## Crystals of space group P3m1 and their mean nearest-neighbour distance and density of states near the Fermi level

Listed here are 13 crystals of space group P3m1 with their mean nearest-neighbour distance and density of states near the Fermi level. All values were calculated with r2SCAN in VASP.

| crystal | mean nearest-neighbour distance (Å) | DOS within 0.2 eV of the Fermi level (states/eV per atom) |
|---|---|---|
| ZrHf2CN2 | 2.25 | 0.255 |
| NbWMo | 2.76 | 0.463 |
| Ga3AsPN | 2.19 | 0.064 |
| Ti2NbSiC4 | 1.99 | 0.437 |
| HfTaNbN3 | 2.21 | 0.402 |
| ZnCu3S4 | 2.25 | 0.645 |
| HfWB | 2.24 | 0.768 |
| HfTaNbC3 | 2.25 | 0.257 |
| Ni3PdSiGe | 2.38 | 0.531 |
| Ge2Sn | 2.54 | 0.038 |
| Ta2CN | 2.04 | 0.531 |
| TaWMo2C4 | 2.20 | 0.327 |
| Hf3V3C4 | 2.12 | 0.354 |

The mean nearest-neighbour distance and the density of states near the Fermi level show no clear relation in this table. Of all entries, HfWB has the highest density of states near the Fermi level (0.768 states/eV per atom) and Ge2Sn the lowest (0.038 states/eV per atom). With almost equal mean nearest-neighbour distance, 2.19 Å for Ga3AsPN and 2.21 Å for HfTaNbN3, the two differ clearly in density of states near the Fermi level: 0.064 states/eV per atom against 0.402 states/eV per atom.